**Computed density of states near the Fermi level, change in volume per atom and distance to the site's neighbours of point defects in crystals that contain boron**

Calculations with LAK in VASP give the density of states near the Fermi level, change in volume per atom and distance to the site's neighbours of 12 point defects in crystals that contain boron. The table collects the results.

\begin{tabular}{lrrrrr}
\hline
crystal & crystal structure & defect & DOS within 0.4 eV of the Fermi level (states/eV per atom) & change in volume (\%) & mean distance to neighbours (Å) \\
\hline
B4AsPN2 & P1 & 25\% C & 0.057 & 0.981 & 1.5403 \\
Al2B3Sb5 & Imm2 & 20\% Te & 0.181 & 1.344 & 2.3765 \\
TaB2 & P6/mmm & Nb-doped, cell of 24 atoms & 0.308 & 0.129 & 2.4579 \\
MoB2 & P6/mmm & C-doped, cell of 24 atoms & 0.466 & 0.290 & 1.6432 \\
MgSi2B2 & Pnnm & 12.5\% N & 0.206 & -3.645 & 1.5758 \\
OsB2 & Pmmn & P-doped, cell of 24 atoms & 0.204 & 3.885 & 2.1088 \\
VB2 & P6/mmm & C-doped, cell of 24 atoms & 0.420 & -0.536 & 1.6783 \\
AlInB2P4 & R3m & Ge-doped, cell of 32 atoms & 0.075 & 3.738 & 2.4243 \\
LaAl2Ru2B & P4/mmm & Cu-doped, cell of 24 atoms & 0.418 & -0.142 & 2.1089 \\
ScRh3B & Pm-3m & 25\% Ti & 0.463 & -0.874 & 2.8773 \\
YRu3B2 & P6/mmm & 25\% P & 0.514 & 4.793 & 2.2914 \\
ReB2 & P6\_3/mmc & 25\% Mo & 0.255 & 1.162 & 2.3249 \\
\hline
\end{tabular}

In this table, the density of states near the Fermi level and the change in volume per atom show no clear relation.